## Results for zinc-doped crystals that contain arsenic: distance to the site's neighbours, change in volume per atom and substitution energy

Listed below are 11 zinc-doped crystals that contain arsenic with their distance to the site's neighbours, change in volume per atom and substitution energy. All values were calculated with PBE, using GPAW 26.7.0.

\begin{tabular}{lrrrrr}
\hline
crystal & crystal structure & defect & mean distance to neighbours (Å) & change in volume (\%) & substitution energy (eV) \\
\hline
Al2AsP & P3m1 & Zn-doped, cell of 36 atoms & 2.440 & -0.17 & 1.265 \\
AlIn2AsP2 & P3m1 & Zn-doped, +1.5\% biaxial strain in the (0001) plane, cell of 24 atoms & 2.496 & -0.33 & 1.227 \\
Al5GaAs6 & P3m1 & Zn-doped, cell of 36 atoms & 2.478 & -0.09 & 1.153 \\
AlGa2As3 & I-4m2 & Zn-doped, cell of 30 atoms & 2.470 & -0.25 & 0.819 \\
Al5Ga3As8 & P3m1 & Zn-doped, cell of 48 atoms & 2.478 & -0.16 & 0.783 \\
GaAlAs2 & P4/mmm & Zn-doped, cell of 32 atoms & 2.721 & 0.06 & 0.540 \\
GaIn2SbAs2 & P3m1 & Zn-doped, cell of 24 atoms & 2.605 & -0.48 & 0.531 \\
Ga3SbAs2 & I-4m2 & Zn-doped, cell of 30 atoms & 2.494 & -0.99 & 0.483 \\
AlInAs2 & R3m & Zn-doped, −1.2\% biaxial strain in the (0001) plane, cell of 28 atoms & 2.469 & -0.41 & 0.373 \\
Ga6BiAs5 & Cm & Zn-doped, cell of 36 atoms & 2.477 & -0.43 & 0.239 \\
In2BAs2P & I-4m2 & Zn-doped, cell of 30 atoms & 2.576 & 2.43 & -2.380 \\
\hline
\end{tabular}

No clear pattern links the substitution energy to the distance to the site's neighbours among these crystals. Among the crystals, the 7 that contain aluminium average 0.880 eV in substitution energy. The others average -0.282 eV.